## Table of surface energy and mean nearest-neighbour distance for films that contain titanium

The table lists the surface energy and mean nearest-neighbour distance of 8 films that contain titanium, calculated with PET-MAD-S 1.6 in UPET 0.3.1.

```
crystal	crystal structure	film	surface energy (J/m²)	mean nearest-neighbour distance (Å)
TiB(010)	Pnma	9.1 Å	3.272	2.019
Ti2N(100)	rutile	9.9 Å	2.944	2.048
Zr2HfTi2N5(110)	I4/mmm	8.9 Å	1.323	2.131
Zr2TiN3(10-10)	P-3m1	8.2 Å	2.699	2.100
ZrTiNb2N4(010)	C2/m	4.7 Å	2.751	2.090
ZrTiSiGe(010)	P2_1/m	3.7 Å	1.719	2.560
HfTi4N5(001)	Immm	22.9 Å	3.030	2.093
ZrTi4N5(001)	Immm	22.9 Å	3.001	2.094
```

Most crystals with a larger mean nearest-neighbour distance show a lower surface energy, although the pattern is not strict. HfTi4N5(001) has a larger mean nearest-neighbour distance than Ti2N(100) (2.093 Å against 2.048 Å), yet its surface energy is higher: 3.030 J/m² against 2.944 J/m². Of all entries, ZrTiSiGe(010) has the largest mean nearest-neighbour distance, 2.560 Å, and TiB(010) the smallest, 2.019 Å.